# Surface energy and mean nearest-neighbour distance across films with (10-10) faces

The table lists surface energy and mean nearest-neighbour distance for 12 films with (10-10) faces, calculated with EAM in LAMMPS.

| crystal | crystal structure | film | surface energy (J/m²) | mean nearest-neighbour distance (Å) |
|---|---|---|---|---|
| CoPt(10-10) | R-3m | 4.6 Å | 2.623 | 2.485 |
| NiPt(10-10) | R-3m | 6.2 Å | 2.542 | 2.496 |
| Cu2Ag(10-10) | P-3m1 | 4.7 Å | 1.205 | 2.527 |
| W2Mo(10-10) | CdI2 type | 3.9 Å | 3.020 | 2.617 |
| Ru(10-10) | hcp | 9.3 Å | 2.932 | 2.649 |
| WMo2(10-10) | CdI2 type | 7.7 Å | 2.556 | 2.671 |
| AuPd(10-10) | R-3m | 4.1 Å | 1.382 | 2.693 |
| AgAu(10-10) | R-3m | 4.2 Å | 1.101 | 2.730 |
| AlAg(10-10) | P-3m1 | 10.3 Å | 0.989 | 2.807 |
| Ag(10-10) | hcp | 7.5 Å | 0.658 | 2.851 |
| MgAl(10-10) | R-3m | 6.2 Å | 0.746 | 2.889 |
| ZrTi(10-10) | P-3m1 | 5.3 Å | 1.336 | 2.936 |

- The surface energy is highest for W2Mo(10-10), at 3.020 J/m², and lowest for Ag(10-10), at 0.658 J/m².
- Crystals with a higher surface energy mostly have a smaller mean nearest-neighbour distance.
- An exception: the surface energy of Ru(10-10) is higher than that of NiPt(10-10) (2.932 J/m² against 2.542 J/m²), whereas its mean nearest-neighbour distance is larger (2.649 Å against 2.496 Å).
- Separating the 4 crystals that contain silver gives a mean surface energy of 0.988 J/m² for them and 2.142 J/m² for the rest.